I calculated the distance to the site's neighbours and change in volume per atom of 14 point defects in crystals that contain oxygen with LDA in SIESTA and list the results in the table below.

<table>
<tr><th>crystal</th><th>crystal structure</th><th>defect</th><th>mean distance to neighbours (Å)</th><th>change in volume (%)</th></tr>
<tr><td>MgZnO2</td><td>Pmma</td><td>12.5% Al, +2% biaxial strain in the (100) plane</td><td>1.8943</td><td>0.09</td></tr>
<tr><td>Ta2O5</td><td>C2/c</td><td>5% N</td><td>1.9430</td><td>0.74</td></tr>
<tr><td>Mg3Zn4O7</td><td>Cm</td><td>7.14% N</td><td>1.9686</td><td>0.49</td></tr>
<tr><td>Al3InO6</td><td>R3</td><td>16.7% N</td><td>2.0020</td><td>2.28</td></tr>
<tr><td>LiTi2O4</td><td>spinel</td><td>6.25% B</td><td>2.0503</td><td>1.94</td></tr>
<tr><td>Ir3RuO8</td><td>Cmmm</td><td>12.5% F</td><td>2.0566</td><td>2.06</td></tr>
<tr><td>SnO</td><td>P4/nmm</td><td>12.5% Ga, +2.4% biaxial strain in the (001) plane</td><td>2.0648</td><td>−1.50</td></tr>
<tr><td>Li3Ti4O8</td><td>C2/m</td><td>25% Hf</td><td>2.0730</td><td>4.43</td></tr>
<tr><td>WSeO</td><td>P-6m2</td><td>25% Nb</td><td>2.1023</td><td>0.41</td></tr>
<tr><td>Li2CuO2</td><td>Immm</td><td>Ag-doped, cell of 25 atoms</td><td>2.1042</td><td>2.94</td></tr>
<tr><td>RuWO5</td><td>Amm2</td><td>5% F</td><td>2.1162</td><td>0.77</td></tr>
<tr><td>BaFe2PbO6</td><td>P4/mmm</td><td>8.33% F</td><td>2.1328</td><td>1.48</td></tr>
<tr><td>Sr2ZrRuO6</td><td>I4/m</td><td>8.33% F</td><td>2.1374</td><td>0.95</td></tr>
<tr><td>CdSn5O6</td><td>Pmm2</td><td>N-doped, cell of 24 atoms</td><td>2.1977</td><td>1.30</td></tr>
</table>

In these data, knowing the distance to the site's neighbours of a crystal says little about its change in volume per atom.